### Films that contain tin: band gap, mean nearest-neighbour distance and surface energy

For 10 films that contain tin, the band gap, mean nearest-neighbour distance and surface energy were calculated with r2SCAN using VASP, and the results are given below.

| crystal | crystal structure | film | band gap (eV) | mean nearest-neighbour distance (Å) | surface energy (J/m²) |
|---|---|---|---|---|---|
| ZrSnS4(110) | Imma | 10.3 Å | 1.387 | 2.454 | 0.39 |
| SnPb4Te3S2(11-20) | R-3m | 6.6 Å | 0.000 | 2.875 | 0.45 |
| Sn3Te2Se(010) | C2/m | 19.7 Å | 0.000 | 2.958 | 0.27 |
| SnPb2Te2Se(11-20) | P-3m1 | 4.4 Å | 1.308 | 2.887 | 0.20 |
| PdSn(100) | Pnma | 12.3 Å | 0.000 | 2.676 | 1.31 |
| SnSiO4(010) | P2_12_12 | 4.9 Å | 3.664 | 1.721 | 0.89 |
| GeSnO4(100) | I-4m2 | 7.8 Å | 2.120 | 1.885 | 0.97 |
| CuAgAu2Sn2(001) | Immm | 6.8 Å | 0.000 | 2.827 | 0.66 |
| SrSnP(001) | P4/nmm | 8.9 Å | 0.000 | 2.634 | 0.83 |
| Rb2SnBr6(111) | Fm-3m | 6.1 Å | 2.187 | 2.834 | 0.08 |

At 2.958 Å, Sn3Te2Se(010) showed the largest mean nearest-neighbour distance of the table. SnSiO4(010) showed the smallest mean nearest-neighbour distance, at 1.721 Å. As a tendency, the mean nearest-neighbour distance was smaller for crystals with a higher surface energy.

Sn3Te2Se(010) was an exception when compared with Rb2SnBr6(111). Its surface energy was higher, 0.27 J/m² against 0.08 J/m², and yet its mean nearest-neighbour distance was larger, 2.958 Å against 2.834 Å. A further case was recorded for PdSn(100) and ZrSnS4(110): although the surface energy of PdSn(100) (1.31 J/m²) was higher than that of ZrSnS4(110) (0.39 J/m²), the mean nearest-neighbour distance of PdSn(100) (2.676 Å) was larger than that of ZrSnS4(110) (2.454 Å).